Here you find 13 point defects in crystals that contain zirconium with their maximum shift of a host atom and outward shift of the neighbours, all calculated with SevenNet-l3i5+D3(BJ) using SevenNet.

```
crystal     crystal structure                                                      defect  max. shift of a host atom (Å)  mean outward shift of neighbours (Å)
ZrSnC2                   P3m1                  Sn vacancy (site 3 of 4), cell of 47 atoms                           1.93                                 1.513
ZrSeS                    P3m1                                 S vacancy, cell of 26 atoms                           0.29                                 0.295
ZrTiN2O                    Cc                   N vacancy (site 2 of 2), cell of 29 atoms                           0.21                                 0.137
ZrTi3O8                    P1                   O vacancy (site 6 of 8), cell of 23 atoms                           0.40                                 0.067
Zr3GeO8                 I-42m                  Zr vacancy (4-fold site), cell of 23 atoms                           0.25                                 0.062
ZrHfO4                  P-4m2                                Zr vacancy, cell of 23 atoms                           0.38                                 0.056
ZrHf3Se3S5                 Cm  Zr-on-Hf antisite (next to 5 S and 1 Se), cell of 24 atoms                           0.03                                 0.022
Zr2Hf2Se7S                 Pm  Zr-on-Hf antisite (next to 1 S and 5 Se), cell of 24 atoms                           0.03                                 0.022
ZrHf2S6                   R-3                         Hf-on-Zr antisite, cell of 36 atoms                           0.02                                −0.024
Mg2ZrO4                  Imma         O vacancy (next to 2 Mg and 2 Zr), cell of 27 atoms                           0.29                                −0.055
Zr2N2O                 P2_1/m                                 O vacancy, cell of 39 atoms                           0.47                                −0.058
Zr2HfTiO8                 I-4           Ti-on-Zr antisite (8-fold site), cell of 24 atoms                           0.09                                −0.067
ZrHfS4                   P2/m                                Zr vacancy, cell of 23 atoms                           1.00                                −0.109
```

The outward shift of the neighbours ranges from −0.109 Å for the Zr vacancy in ZrHfS4 up to 1.513 Å for the Sn vacancy in ZrSnC2. Maximum shift of a host atom does not follow outward shift of the neighbours here in any way I can make out.